We calculated the band gap, formation energy, density and volume per atom of 9 crystals that contain scandium with PBE. The calculations were run in VASP 6.6.1, and the results are collected in the table below.

\begin{tabular}{lrrrr}
\hline
crystal & band gap (eV) & formation energy (eV/atom) & density (g/cm³) & volume per atom (Å³) \\
\hline
NaScZr2O6 (Fm-3m) & 0.9 & -2.692 & 4.1 & 13.9 \\
Sc2Zn2O5 (P6\_3/mmc) & 2.5 & -2.521 & 4.4 & 12.6 \\
Sc4Te3O3 (P2/m) & 0.0 & -1.901 & 5.3 & 19.3 \\
Sc6GaN7 (R-3m) & 0.2 & -1.630 & 4.6 & 11.3 \\
Y3Sc3GaN7 (R3m) & 0.3 & -1.500 & 5.3 & 12.6 \\
Y4Sc2GaInN8 (Pm) & 0.8 & -1.240 & 5.9 & 13.1 \\
ScPt3B (Pm-3m) & 0.0 & -0.638 & 13.8 & 15.4 \\
Sc2Co2SiSn (Fmm2) & 0.0 & -0.284 & 6.0 & 16.3 \\
Sc3Al (P6\_3/mmc) & 0.0 & -0.266 & 3.1 & 21.7 \\
\hline
\end{tabular}

As a rule, crystals with a larger volume per atom have a smaller band gap, though the tendency is not strict. NaScZr2O6 and Sc6GaN7 show an exception. The volume per atom is larger for NaScZr2O6 (13.9 Å³, against 11.3 Å³ for Sc6GaN7), yet the band gap of NaScZr2O6 is larger: 0.9 eV against 0.2 eV. Of the crystals listed, 3 contain oxygen. Their mean band gap is 1.1 eV, while that of the others is 0.2 eV. Band gaps calculated with PBE are usually smaller than measured ones. With PBE, calculated volumes tend to be slightly too large, and the densities correspondingly slightly too low.